### Results for crystals that contain zinc: band gap and mean nearest-neighbour distance

Each of the 14 crystals that contain zinc below is given with its band gap and mean nearest-neighbour distance. These were calculated with HISS in the unnamed code.

| crystal | band gap (eV) | mean nearest-neighbour distance (Å) |
|---|---|---|
| Y3Zn2Ag (P4/mmm) | 0.000 | 3.11 |
| Ti3Zn2W (P4/mmm) | 0.000 | 2.72 |
| Zn2HgTe3 (I2_12_12_1) | 0.778 | 2.71 |
| Mg3ZnSi2 (Pn-3m) | 0.000 | 2.70 |
| MgZn7Si4 (P-43m) | 0.000 | 2.55 |
| ZnS (rock salt) | 1.122 | 2.53 |
| Zn2HgSe3 (I2_12_12_1) | 0.844 | 2.52 |
| ZnGaCuSe3 (Cm) | 1.712 | 2.40 |
| ZnCuAgSnS4 (I-4) | 2.092 | 2.37 |
| ZnS (zinc blende) | 3.930 | 2.33 |
| ZnS (P3m1) | 3.928 | 2.33 |
| Mg2ZnNiO4 (Pm) | 3.353 | 1.96 |
| TiZnO3 (R3c) | 5.390 | 1.88 |
| ZnGeO3 (R3c) | 5.117 | 1.88 |

Averaged over the 3 crystals that contain oxygen, the band gap is 4.620 eV. For the others it is 1.310 eV. The band gap and the mean nearest-neighbour distance tend to run opposite. A larger band gap usually comes with a smaller mean nearest-neighbour distance. An exception is Zn2HgTe3. It has a larger band gap than MgZn7Si4 (0.778 eV and 0.000 eV), yet a larger mean nearest-neighbour distance (2.71 Å and 2.55 Å).